## Computed surface energy, ionisation energy and minimum direct gap across films with (11-20) faces

For each of 11 films with (11-20) faces, the surface energy, ionisation energy and minimum direct gap were calculated with r2SCAN+D3(BJ)-ATM, using the unnamed code, and are entered in the table.

```
crystal           crystal structure    film  surface energy (J/m²)  ionisation energy (eV)  minimum direct gap (eV)
RbSbF6(11-20)                   R-3   7.7 Å                    0.2                  10.195                    6.426
LiTaO3(11-20)                   R3c  10.4 Å                    1.6                   7.241                    4.015
Li2TaNbO6(11-20)                R-3   5.2 Å                    1.2                   7.200                    3.853
SrTa2O6(11-20)                P-31m   5.3 Å                    1.0                   6.945                    4.920
RbBrO3(11-20)                   R3m   6.1 Å                    0.3                   6.911                    4.937
KBrO3(11-20)                    R3m  14.8 Å                    0.3                   6.722                    4.381
BP(11-20)                      R-3m   8.1 Å                    2.3                   5.542                    0.635
Al3InBAs5(11-20)                R3m   3.9 Å                    0.6                   5.539                    1.932
Y2O3(11-20)                   P-3m1   7.3 Å                    1.7                   4.517                    3.359
Sc3AlN4(11-20)                 R-3m   6.2 Å                    2.9                   3.797                    1.855
Ca2NCl(11-20)                  R-3m  10.9 Å                    1.2                   3.009                    1.678
```

The highest surface energy in the table is that of Sc3AlN4(11-20) (2.9 J/m²), the lowest that of RbSbF6(11-20) (0.2 J/m²). On the whole, crystals with a higher surface energy have a smaller minimum direct gap, though not without exception.

Compare LiTaO3(11-20) with Al3InBAs5(11-20): LiTaO3(11-20) has the higher surface energy (1.6 J/m² against 0.6 J/m²) but the larger minimum direct gap (4.015 eV against 1.932 eV). A further case: surface energy is 1.7 J/m² for Y2O3(11-20) and 1.2 J/m² for Ca2NCl(11-20), so Y2O3(11-20) has the higher surface energy. Even so, the minimum direct gap of Y2O3(11-20) (3.359 eV) is larger than that of Ca2NCl(11-20) (1.678 eV).